We use VASP with LDA to calculate the electron affinity, ionisation energy and minimum direct gap of 17 films with (010) faces that contain oxygen. The table shows the results. We first relax all structures with PBEsol and then carry out the calculations on them.

```
crystal         crystal structure    film  electron affinity (eV)  ionisation energy (eV)  minimum direct gap (eV)
Si2N2O(010)                Cmc2_1  11.0 Å                     3.8                     6.9                     3.21
MgSnO2(010)                P2_1/m   3.5 Å                     3.3                     5.0                     1.70
Na2SO4(010)                  Fddd  12.2 Å                     2.5                     6.7                     4.28
GeSnO4(010)                  Cmmm  13.1 Å                     6.8                     7.8                     1.02
Si3GeO8(010)                 Immm   9.0 Å                     5.1                     8.1                     3.00
K2PdO2(010)                  Immm  10.5 Å                     2.2                     2.4                     0.23
SnSiO4(010)                  Cmmm   9.7 Å                     6.0                     7.3                     1.37
SiGeO4(010)                  Cmmm  15.3 Å                     5.7                     8.0                     2.33
TaVO5(010)                 P2_1/m   3.7 Å                     5.4                     7.2                     1.80
Cd2SnO4(010)                 Pbam  14.9 Å                     5.7                     6.2                     0.52
Ti2N2O(010)                Cmc2_1  12.0 Å                     3.0                     4.9                     1.98
ScAlCu2O4(010)               C2/m   7.6 Å                     2.7                     4.7                     2.01
ScAl2InO6(010)             P2_1/c   7.7 Å                     4.3                     6.6                     2.33
Ti2GeSnO8(010)               Immm   9.8 Å                     6.8                     7.8                     0.95
TiO2(010)                    Pbca  13.8 Å                     5.9                     8.1                     2.22
PbSO3(010)                 P2_1/m  10.6 Å                     3.4                     6.5                     3.02
HfSnO4(010)                  Cmmm  10.2 Å                     6.0                     7.3                     1.35
```

As a rule, the table shows a higher ionisation energy for crystals whose electron affinity is larger. SnSiO4(010) does not follow this trend. Its electron affinity is larger than that of Si3GeO8(010) (6.0 eV against 5.1 eV), but its ionisation energy is lower (7.3 eV against 8.1 eV). We find a further exception in Cd2SnO4(010) and Si2N2O(010). Although Cd2SnO4(010) has the larger electron affinity (5.7 eV for Cd2SnO4(010), 3.8 eV for Si2N2O(010)), its ionisation energy of 6.2 eV is lower than the 6.9 eV of Si2N2O(010). For the ionisation energy, we find a mean of 7.9 eV among the 4 crystals that contain germanium and a mean of 6.1 eV among the others.